The table below covers 8 crystals of space group Cmcm that contain oxygen. Its columns give the density, lattice parameter b and lattice parameter c. None of these values was measured. They come from LDA calculations in GPAW.

| crystal | density (g/cm³) | b (Å) | c (Å) |
|---|---|---|---|
| Li4GeS2O2 | 2.683 | 8.165 | 6.25 |
| Li4GeO4 | 3.222 | 7.269 | 6.02 |
| VMnO4 | 4.506 | 8.116 | 5.64 |
| VInO4 | 4.899 | 8.387 | 6.55 |
| Y3NbO7 | 5.771 | 7.133 | 7.34 |
| LiTaO3 | 5.809 | 7.442 | 5.58 |
| WO3 | 6.226 | 9.456 | 7.04 |
| La3NbO7 | 6.597 | 7.397 | 7.66 |

- The lattice parameter b and the lattice parameter c do not follow each other in any clear way in this set.
- Of all crystals here, WO3 has the largest lattice parameter b: 9.456 Å. Y3NbO7 has the smallest lattice parameter b: 7.133 Å.
- A similar lattice parameter b does not mean a similar lattice parameter c. LiTaO3 and La3NbO7 show this: 7.442 Å and 7.397 Å for the lattice parameter b, but 5.58 Å and 7.66 Å for the lattice parameter c.